Each row of the table below is one of 9 point defects in crystals that contain oxygen. The columns give the maximum atomic spin moment, gap between filled and empty levels and distance to the site's neighbours, which we calculated with HSE06 in the unnamed plane-wave code.

```
crystal,crystal structure,defect,max. spin moment of an atom (μB),gap between filled and empty levels (eV),mean distance to neighbours (Å)
Li2O,Pnma,"Cd-doped, cell of 48 atoms",0.166,1.036,2.3345
Sr2GeO4,Ama2,"La-doped, cell of 28 atoms",0.167,1.257,2.2708
YGaO3,P6_3cm,"Zn-doped, cell of 30 atoms",0.199,1.095,2.0298
HfO2,Pca2_1,12.5% Y,0.473,1.631,2.3024
NbGaO4,P2/c,"Mo-doped, cell of 48 atoms",0.568,1.925,1.9685
SnO2,rutile,6.25% Na,0.620,0.044,2.2188
SiO2,P4_12_12,3.12% C,1.020,4.032,1.7974
MgO,rock salt,3.7% Nb,1.682,2.066,2.2118
LaAlO3,R-3c,"Co-doped, cell of 40 atoms",3.183,2.955,1.9647
```

Next we compared the distance to the site's neighbours with the gap between filled and empty levels. Crystals with a larger distance to the site's neighbours mostly had a smaller gap between filled and empty levels, though not in every case. The trend breaks for HfO2 with 12.5% Y and Zn-doped YGaO3. Although the distance to the site's neighbours of HfO2 with 12.5% Y is larger (2.3024 Å, compared with 2.0298 Å for Zn-doped YGaO3), the gap between filled and empty levels of HfO2 with 12.5% Y is larger (1.631 eV, compared with 1.095 eV). Looking down the distance to the site's neighbours column, we found the largest value for Cd-doped Li2O (2.3345 Å) and the smallest for SiO2 with 3.12% C (1.7974 Å). Two crystals with nearly equal distance to the site's neighbours were SnO2 with 6.25% Na and MgO with 3.7% Nb (2.2188 Å and 2.2118 Å). Even so, the gap between filled and empty levels of SnO2 with 6.25% Na was 0.044 eV and that of MgO with 3.7% Nb was 2.066 eV.